**Gap between filled and empty levels and defect formation energy across point defects in crystals that contain zinc**

PBE calculations in the unnamed code gave the gap between filled and empty levels and defect formation energy listed here for 10 point defects in crystals that contain zinc.

| crystal | crystal structure | defect | gap between filled and empty levels (eV) | defect formation energy (eV) |
|---|---|---|---|---|
| MgZnO2 | P-4m2 | Zn vacancy, cell of 31 atoms | 0.00 | 5.787 |
| MgZnCdO3 | P3m1 | Li interstitial, cell of 25 atoms | 0.00 | 1.438 |
| InGaZnO4 | R3m | In interstitial, +0.8% biaxial strain in the (0001) plane, cell of 29 atoms | 0.00 | 4.979 |
| Zn2InAgSe4 | Cm | In vacancy, cell of 31 atoms | 0.00 | 2.830 |
| V2ZnO6 | C2 | H interstitial, cell of 37 atoms | 0.21 | -0.135 |
| Zn2SiGeAs4 | I-4 | Si-on-Ge antisite, cell of 40 atoms | 0.46 | -0.124 |
| ZnHgO2 | P3m1 | O vacancy (4-fold site), cell of 35 atoms | 0.46 | 2.160 |
| ZnAlInSe4 | I-4 | Al-on-In antisite, cell of 35 atoms | 1.58 | -0.761 |
| ZnO | zinc blende | O vacancy, cell of 31 atoms | 1.75 | 3.657 |
| MgZnSiGeO6 | R3 | Ge-on-Mg antisite, cell of 40 atoms | 1.85 | 5.186 |

There is no clear link between gap between filled and empty levels and defect formation energy here. The energies given are for neutral defects whose atoms are exchanged with the pure elements.